**Transverse speed of sound and c-axis thermal expansion coefficient at 300 K for a set of crystals that contain lithium**

The following values of transverse speed of sound and c-axis thermal expansion coefficient at 300 K were calculated for 9 crystals that contain lithium with PBEsol, using VASP.

| crystal | structure | transverse speed of sound (km/s) | c-axis thermal expansion coefficient at 300 K (×10⁻⁶/K) |
|---|---|---|---|
| LiTaO3 | R3c | 3.5 | 2 |
| LiIr | WC type | 2.3 | 19 |
| LiNbO3 | R-3 | 3.0 | 32 |
| LiCoO2 | R-3m | 4.2 | 18 |
| LiYS2 | R-3m | 3.1 | 29 |
| LiI | wurtzite | 1.1 | 13 |
| LiYTe2 | R-3m | 2.0 | 27 |
| NaLiS | P4/nmm | 3.5 | 17 |
| RbLiS | P4/nmm | 2.4 | 25 |

In these data, the transverse speed of sound gives no clear indication of the c-axis thermal expansion coefficient at 300 K. Averaged over the 3 crystals that contain oxygen, the transverse speed of sound is 3.6 km/s, against 2.4 km/s for the rest.